The minimum direct gaps tabulated here were calculated for 6 crystals of space group F-43m. The calculations used LDA and were run in CP2K 2026.2. Each structure had already been relaxed with r2SCAN, and these calculations were performed on the resulting geometries. The mean atomic mass listed here requires no calculation beyond averaging the atomic masses in the formula.

| crystal | mean atomic mass (u) | minimum direct gap (eV) |
|---|---|---|
| MgZnGa4O8 | 35.5 | 2.9 |
| MgZnAl4O8 | 23.3 | 4.5 |
| GeSn5N8 | 55.6 | 0.5 |
| MgSc4ZnO8 | 28.4 | 3.4 |
| NaYCo4O8 | 34.0 | 0.8 |
| MgZnIn4O8 | 48.4 | 1.4 |

As a rule, though not without exceptions, the crystals with a larger minimum direct gap are those with a lower mean atomic mass. An exception is MgZnGa4O8 compared with NaYCo4O8: although the minimum direct gap of MgZnGa4O8 is larger (2.9 eV against 0.8 eV), its mean atomic mass is higher (35.5 u against 34.0 u). The minimum direct gap decreases steadily through the series MgZnAl4O8 4.5 eV, MgZnGa4O8 2.9 eV, MgZnIn4O8 1.4 eV, which differs only in one element taken from successive rows of the same group.